## Calculated band gaps of crystals of space group Pmm2

For 15 crystals of space group Pmm2 we computed the band gaps at the HSE06 level in VASP. The results are given in the following table. The crystal structures used here had been relaxed beforehand with r2SCAN. Unlike the other columns, the mean atomic mass is simply worked out from the formula.

```
crystal     mean atomic mass (u)  band gap (eV)
Zr3TiO8                       37          4.237
Sr2ZrTiO6                     41          3.973
TiSnPb2O6                     68          3.415
BeCdTeSe                      82          1.848
CdPbSeS                      108          1.554
ZnPbSeS                       96          1.037
HgPbSeS                      130          1.009
AlGa2InSb4                    96          0.950
GaBAsP                        47          0.921
CdHgSeS                      106          0.853
ZnCdHg2Te4                   136          0.726
AlIn7As8                      89          0.669
GaIn3Sb4                     113          0.286
Zr3Ti3C2N4                    41          0.000
TiMoN2                        43          0.000
```

We can follow one group of the periodic table in the series ZnPbSeS 1.037 eV, CdPbSeS 1.554 eV, HgPbSeS 1.009 eV. The band gap shows no steady trend along it. Comparing the band gap with the mean atomic mass across the table shows no clear pattern. If we take only the 3 crystals that contain oxygen, the mean band gap is 3.875 eV. For the rest it is 0.821 eV.